Transverse speed of sound, Poisson's ratio, longitudinal speed of sound and formation energy of crystals of three elements

GPAW 26.7.0 was used to calculate transverse speed of sound, Poisson's ratio, longitudinal speed of sound and formation energy at the PBEsol+D3(BJ) level for 11 crystals of three elements, and the table reports the values obtained.

```
crystal	transverse speed of sound (km/s)	Poisson's ratio	longitudinal speed of sound (km/s)	formation energy (eV/atom)
Sr4TeS3 (Pm-3m)	2.759	0.2403	4.719	-2.130
Sr4Te3S (Pm-3m)	2.303	0.2474	3.975	-1.837
Al3AsP2 (P3m1)	3.867	0.2843	7.045	-0.455
NaCdF3 (cubic perovskite)	2.163	0.3746	4.830	-2.203
CsSnAs (P6_3mc)	1.823	0.2548	3.179	-0.428
GaBP2 (R3m)	4.540	0.2236	7.609	-0.114
Al2AsP (Pmn2_1)	3.678	0.2834	6.691	-0.432
TlCuS2 (P-4m2)	1.804	0.3700	3.970	-0.306
GaBP2 (P3m1)	4.538	0.2234	7.604	-0.104
B12AsP (R3m)	7.588	0.1536	11.861	-0.223
MgZnSe2 (P-6m2)	1.892	0.3781	4.274	-0.769
```

- Longitudinal speed of sound ranges from 3.179 km/s for CsSnAs to 11.861 km/s for B12AsP.
- On the whole, transverse speed of sound follows longitudinal speed of sound. Entries with a higher longitudinal speed of sound mostly show a higher transverse speed of sound.
- NaCdF3 and Sr4TeS3 deviate from this tendency. NaCdF3 has the higher longitudinal speed of sound of the two (4.830 km/s against 4.719 km/s), yet its transverse speed of sound is lower than that of Sr4TeS3 (2.163 km/s against 2.759 km/s).
- For the subset of 3 crystals that contain boron, the average longitudinal speed of sound is 9.025 km/s. The complementary subset averages 4.835 km/s.